Computed band gap and mean nearest-neighbour distance in films that contain indium

The values in this table were calculated, not taken from elsewhere: band gap and mean nearest-neighbour distance for 10 films that contain indium, from r2SCAN runs in the unnamed code.

| crystal | crystal structure | film | band gap (eV) | mean nearest-neighbour distance (Å) |
|---|---|---|---|---|
| InCu2Sn2(0001) | – | 13 Å, In at the surface | 0.0 | 2.63 |
| In3Sb(111) | – | 9 Å, Sb at the surface | 0.0 | 3.02 |
| InPd2Sb(100) | – | 8 Å, In at the surface | 0.0 | 2.69 |
| Ca2InN(001) | Cmcm | 10.0 Å | 0.0 | 2.49 |
| InSb(100) | I-4m2 | 17.9 Å | 0.0 | 3.00 |
| InSnBi(100) | I4mm | 7.2 Å | 0.0 | 3.10 |
| Al2GaInN4(100) | I-4 | 11.3 Å | 0.6 | 1.88 |
| In2WO6(001) | P4_2/mnm | 4.8 Å | 1.6 | 1.96 |
| Al3InN4(11-20) | P3m1 | 6.4 Å | 1.8 | 1.85 |
| InP(11-20) | wurtzite | 4.2 Å | 2.3 | 2.49 |

Crystals with a larger mean nearest-neighbour distance mostly had a smaller band gap. InP(11-20) and Al2GaInN4(100) did not fit this. The mean nearest-neighbour distance of InP(11-20) was larger (2.49 Å against 1.88 Å), but its band gap was larger, 2.3 eV against 0.6 eV. Similar mean nearest-neighbour distance did not mean similar band gap here: Al2GaInN4(100) and Al3InN4(11-20) had 1.88 Å and 1.85 Å, but 0.6 eV and 1.8 eV. InSnBi(100) had the largest mean nearest-neighbour distance in the table (3.10 Å), and Al3InN4(11-20) had the smallest mean nearest-neighbour distance (1.85 Å).